Formation energy, density and volume per atom of crystals that contain indium

The following table reports the formation energy, density and volume per atom of 9 crystals that contain indium. All values were computed at the LDA level with GPAW.

<table>
<tr><th>crystal</th><th>formation energy (eV/atom)</th><th>density (g/cm³)</th><th>volume per atom (Å³)</th></tr>
<tr><td>GaInBi2 (P-4m2)</td><td>0.03</td><td>7.500</td><td>33.3</td></tr>
<tr><td>GaInTe2 (P6_3mc)</td><td>-0.28</td><td>5.902</td><td>30.9</td></tr>
<tr><td>AlIn3SbAs3 (P3m1)</td><td>-0.18</td><td>5.444</td><td>27.4</td></tr>
<tr><td>AlGaIn2SbAs3 (Pm)</td><td>-0.22</td><td>5.357</td><td>26.1</td></tr>
<tr><td>AlGaIn2As4 (P-42m)</td><td>-0.29</td><td>5.274</td><td>24.6</td></tr>
<tr><td>Al2In4B2Sb3As5 (Pm)</td><td>0.02</td><td>5.513</td><td>24.0</td></tr>
<tr><td>Ga2InAs3 (Imm2)</td><td>-0.27</td><td>5.559</td><td>23.8</td></tr>
<tr><td>In2S3 (R-3c)</td><td>-0.68</td><td>5.078</td><td>21.3</td></tr>
<tr><td>InBPN (R3m)</td><td>-0.32</td><td>5.301</td><td>13.4</td></tr>
</table>

The highest formation energy in the table is that of GaInBi2, at 0.03 eV/atom, whereas In2S3, at -0.68 eV/atom, has the lowest. There is a tendency for the formation energy to increase along with the density: crystals with a higher density mostly have a higher formation energy.

An exception is GaInTe2: its density (5.902 g/cm³) is higher than that of AlIn3SbAs3 (5.444 g/cm³), yet its formation energy (-0.28 eV/atom) is lower than that of AlIn3SbAs3 (-0.18 eV/atom). For Al2In4B2Sb3As5 and Ga2InAs3, the density is almost equal (5.513 g/cm³ and 5.559 g/cm³), but the formation energy is 0.02 eV/atom and -0.27 eV/atom, respectively.